A comparison of maximum atomic spin moment and gap between filled and empty levels across point defects in crystals that contain nitrogen

This table summarises the maximum atomic spin moment and gap between filled and empty levels of 8 point defects in crystals that contain nitrogen. The values are not measured but were calculated with r2SCAN in VASP 6.6.1. Relaxation of the crystal structures was carried out in advance with PBEsol.

| crystal | crystal structure | defect | max. spin moment of an atom (μB) | gap between filled and empty levels (eV) |
|---|---|---|---|---|
| NiCN2 | Cmcm | C-on-Ni antisite, cell of 32 atoms | 1.50 | 0.308 |
| Si3Ge3N8 | Pm | Si vacancy (site 2 of 3), cell of 27 atoms | 0.69 | 0.000 |
| Ge3Sn3N8 | Pm | Sn vacancy (site 1 of 3), cell of 27 atoms | 0.64 | 0.535 |
| AlGaInN3 | P3m1 | Ge-doped, cell of 36 atoms | 0.26 | 0.000 |
| Si3N4 | P6_3/m | Sb-doped, cell of 28 atoms | 0.22 | 0.077 |
| MgSiN2 | Pna2_1 | N vacancy (site 2 of 2), cell of 31 atoms | 0.15 | 0.985 |
| TiGeN2O | Cm | 8.33% C | 0.34 | 0.948 |
| Li4NF | I4_1/a | F interstitial, cell of 25 atoms | 0.25 | 0.000 |

In these data, knowledge of the gap between filled and empty levels gives little indication of the maximum atomic spin moment.